### Crystals that contain cadmium: Debye temperature, elastic constant C33, elastic constant C44 and elastic constant C13

The table below lists the Debye temperature, elastic constant C33, elastic constant C44 and elastic constant C13 of 20 crystals that contain cadmium, calculated with SevenNet-0+D3(BJ) in SevenNet 0.13.0.

| crystal | structure | elastic Debye temperature (K) | C33 (GPa) | C44 (GPa) | C13 (GPa) |
|---|---|---|---|---|---|
| Cs2CdS2O6 | R-3m | 171.9 | 33.7 | 6 | 14.18 |
| CdHg4Te5 | I-4m2 | 101.8 | 44.9 | 11 | 37.24 |
| MgCdTe2 | R3m | 141.2 | 53.8 | 8 | 30.22 |
| CdCS3 | R-3c | 222.3 | 54.0 | 11 | 45.17 |
| CdHg4S5 | I-4m2 | 124.3 | 58.9 | 14 | 51.91 |
| CdHgTeS | P3m1 | 95.8 | 63.2 | 4 | 35.69 |
| Cs2CdTe2O6 | R-3m | 212.0 | 65.3 | 11 | 24.46 |
| MgCdSe2 | R3m | 205.0 | 70.2 | 14 | 34.52 |
| CdSe | wurtzite | 157.8 | 74.4 | 10 | 38.77 |
| MnCdSe2 | R3m | 161.7 | 75.0 | 9 | 39.69 |
| CsCdCO3F | P-6m2 | 245.5 | 80.0 | 14 | 44.70 |
| CdS | wurtzite | 191.4 | 87.0 | 12 | 45.36 |
| MgCdS2 | R3m | 262.2 | 96.4 | 15 | 41.09 |
| Be4CdSe5 | I-4m2 | 290.4 | 99.1 | 25 | 53.62 |
| Mg2Zn3Cd2S7 | R3m | 286.5 | 111.8 | 18 | 44.14 |
| CdTiO3 | R3c | 433.0 | 150.5 | 43 | 79.90 |
| ZrCdO3 | R3c | 437.7 | 195.4 | 64 | 116.80 |
| MgCdGeSnO6 | R3 | 454.6 | 196.9 | 45 | 94.83 |
| ZnCdSiGeO6 | R3 | 447.4 | 211.4 | 27 | 87.54 |
| Mg2Zn2CdO5 | R3m | 367.8 | 214.3 | 24 | 84.61 |

The Debye temperature ranges from 95.8 K for CdHgTeS to 454.6 K for MgCdGeSnO6. Crystals with a higher Debye temperature tend to have a higher elastic constant C44 as well, although the trend is not strict. Compare Cs2CdS2O6 with CdHg4Te5. The Debye temperature is 171.9 K for Cs2CdS2O6 and 101.8 K for CdHg4Te5, so it is higher for Cs2CdS2O6, yet the elastic constant C44 of Cs2CdS2O6, 6 GPa, is lower than the 11 GPa of CdHg4Te5.